# Computed lattice parameter c and Drude plasma energy of selected crystals of space group Pmm2

The table lists the lattice parameter c and Drude plasma energy of 8 crystals of space group Pmm2, calculated with PBEsol in VASP.

```
crystal,c (Å),Drude plasma energy (eV)
CuAgSn2,6.1688,7.337
GaInAsN,5.4735,3.350
NbWC2,5.1398,5.040
AgPtW2,5.0003,4.498
AgIrWMo,4.9162,4.751
VMoN2,4.8202,5.032
AlCuRu2,4.5975,4.903
CoRu3,4.5589,6.328
```

Sorting by the Drude plasma energy gives no recognizable order in the lattice parameter c. CuAgSn2 has the highest Drude plasma energy in the table (7.337 eV), and GaInAsN has the lowest Drude plasma energy (3.350 eV).